### Band gap, effective electron mass and effective hole mass for a set of crystals of four elements

Below are band gap, effective electron mass and effective hole mass for 7 crystals of four elements. These are calculated values, obtained with PBE in VASP. The geometries used here come from a prior PBEsol relaxation. The mean atomic mass is not a calculated result. It follows from the formula.

```
crystal,structure,mean atomic mass (u),band gap (eV),electron mass (mₑ),hole mass (mₑ)
AlGaIn2As4,P-42m,78,0.31,0.03,0.064
AlGaAsP,Pm,51,1.17,0.12,0.245
AlGaAsP,Pc,51,1.21,0.12,0.256
Zn2Cd2SeS3,P3m1,66,0.90,0.13,0.406
Mg2Zn2CdS5,R3m,45,1.84,0.20,0.586
ZnCdSi2S6,R3,43,1.49,0.58,0.664
TiSiSn2O8,P3m1,37,3.03,0.74,3.060
```

A larger effective hole mass tends to go with a larger effective electron mass. This is a tendency, not a strict rule. For TiSiSn2O8 the effective electron mass is 0.74 mₑ, the largest value here. For AlGaIn2As4 it is 0.03 mₑ, the smallest value.

Band gaps calculated with PBE are usually smaller than measured ones.